## Data for crystals of four elements: density, maximum zone-centre phonon frequency without LO shift and mean nearest-neighbour distance

Listed below are the density, maximum zone-centre phonon frequency without LO shift and mean nearest-neighbour distance of 20 crystals of four elements. All values were obtained from calculations with GFN1-xTB in tblite 0.8.0.

```
crystal	structure	density (g/cm³)	max. phonon at Γ, no LO shift (cm⁻¹)	mean nearest-neighbour distance (Å)
B4SbAsP2	Cm	4.71	763.70	2.01
NbSi4Ge2C3	P3m1	4.42	754.84	2.08
HfTi3C3N	R3m	7.65	605.25	2.12
In4BAsP4	Imm2	4.71	561.08	2.45
Ga2InSbN4	P-42m	6.35	548.85	2.04
HfTi5C2N2	C2	6.66	524.24	2.05
Ga2In2SbN3	P3m1	6.73	463.82	2.16
Al8As4P3N	R3m	3.19	429.36	2.27
Al3In4As4P3	R3m	4.53	421.26	2.47
HfW3Se4S4	P-6m2	8.61	413.73	2.50
In7As2P3N2	Imm2	5.37	384.35	2.45
Al3Ga3As5N	Pmm2	4.54	381.21	2.35
AlGa2As2P	Imm2	4.23	378.93	2.41
Al2In4SbP5	Cm	4.36	376.82	2.48
Ga3In2AsP4	Imm2	4.45	372.10	2.47
Al3Ga3SbAs5	Cm	4.62	368.55	2.45
Ga2In3As4P	R3m	5.33	361.48	2.51
AlGaInAs3	Cm	5.13	358.14	2.43
LiAg3Br2Cl2	P4mm	5.20	320.91	2.62
TiWMo2Se8	P-6m2	7.49	296.42	2.55
```

The lowest maximum zone-centre phonon frequency without LO shift is obtained for TiWMo2Se8, with 296.42 cm⁻¹, and the highest for B4SbAsP2, with 763.70 cm⁻¹. As a rule, the crystals with the larger mean nearest-neighbour distance are those with the lower maximum zone-centre phonon frequency without LO shift. This does not hold for HfW3Se4S4 and AlGaInAs3. The mean nearest-neighbour distance of HfW3Se4S4 is larger (2.50 Å against 2.43 Å), but its maximum zone-centre phonon frequency without LO shift is higher (413.73 cm⁻¹ against 358.14 cm⁻¹). Although the mean nearest-neighbour distance of In4BAsP4 (2.45 Å) is close to that of Ga3In2AsP4 (2.47 Å), their maximum zone-centre phonon frequency without LO shift differs clearly: 561.08 cm⁻¹ against 372.10 cm⁻¹. Taken together, the 3 crystals that contain carbon give a mean maximum zone-centre phonon frequency without LO shift of 628.11 cm⁻¹, the remaining ones a mean of 423.57 cm⁻¹.